# Volume per atom, effective electron mass and formation energy across crystals of space group P4mm

The table lists volume per atom, effective electron mass and formation energy for 10 crystals of space group P4mm, calculated with PBEsol in VASP 6.6.1. Mean atomic masses follow from the chemical formulas and are not results of the calculations.

```
crystal,mean atomic mass (u),volume per atom (Å³),electron mass (mₑ),formation energy (eV/atom)
HfTiRu2O8,46.37,9.5,1.920,-2.083
BaHfCl2O2,69.79,18.7,0.757,-2.699
CaZr2PbO6,52.57,14.2,0.494,-2.928
CaHf2PbO6,70.03,13.8,0.493,-3.024
Cs3TaNb2O9,60.63,17.7,0.474,-2.589
Cs2Pb2Br3Cl3,102.63,38.3,0.469,-1.464
CsSrBrCl2,74.27,37.8,0.396,-2.266
KBiO2,70.02,17.5,0.365,-1.233
Li2Mg2CS,17.76,15.7,0.207,-0.298
TaGaPb2N4,90.14,14.7,0.195,-0.176
```

- The formation energy is highest for TaGaPb2N4, at -0.176 eV/atom, and lowest for CaHf2PbO6, at -3.024 eV/atom.
- In most cases, the formation energy decreases as the effective electron mass increases.
- An exception: the effective electron mass of HfTiRu2O8 is larger than that of CaHf2PbO6 (1.920 mₑ against 0.493 mₑ), whereas its formation energy is higher (-2.083 eV/atom against -3.024 eV/atom).
- Averaged over the 6 crystals that contain oxygen, the formation energy is -2.426 eV/atom. For the rest it is -1.051 eV/atom.